### Distance to the site's neighbours and change in volume per atom computed for a set of point defects in crystals that contain selenium

We report the distance to the site's neighbours and change in volume per atom of 12 point defects in crystals that contain selenium. All values were computed with r2SCAN+D3(BJ) in the unnamed plane-wave code.

```
crystal     crystal structure                      defect  mean distance to neighbours (Å)  change in volume (%)
ZrHf3Se3S5                 Cm   V-doped, cell of 24 atoms                            2.488                 −2.16
InSe                      R3m   B-doped, cell of 28 atoms                            2.231                 −1.94
Hf3WSe8                  Pmm2   P-doped, cell of 24 atoms                            2.521                 −1.49
MoSeS                   P-6m2  Cl-doped, cell of 24 atoms                            2.485                 −1.26
Ta2Se3S                  P3m1  As-doped, cell of 24 atoms                            2.581                 −0.77
NbWSe2S2                 P3m1   P-doped, cell of 24 atoms                            2.440                 −0.55
Hf2SeS3                  P3m1  As-doped, cell of 24 atoms                            2.632                 −0.46
SnSe2               CdI2 type                    11.1% Hf                            2.694                  0.08
NbW2Se2S4                  Cm  Br-doped, cell of 27 atoms                            2.585                  1.57
NbWTeSe3                 P3m1   I-doped, cell of 24 atoms                            2.836                  2.03
Sb2Se3                   Pnma   I-doped, cell of 40 atoms                            3.162                  2.11
HfTaTeSe3                  Pm                       25% Y                            2.772                  2.42
```

Crystals with a larger change in volume per atom tend to have a larger distance to the site's neighbours. The trend is not strict. Compare P-doped NbWSe2S2 with P-doped Hf3WSe8. The change in volume per atom is larger for P-doped NbWSe2S2 (−0.55 % against −1.49 %). The distance to the site's neighbours is smaller for P-doped NbWSe2S2 (2.440 Å against 2.521 Å). HfTaTeSe3 with 25% Y has the largest change in volume per atom in the table, at 2.42 %. V-doped ZrHf3Se3S5 has the smallest, at −2.16 %.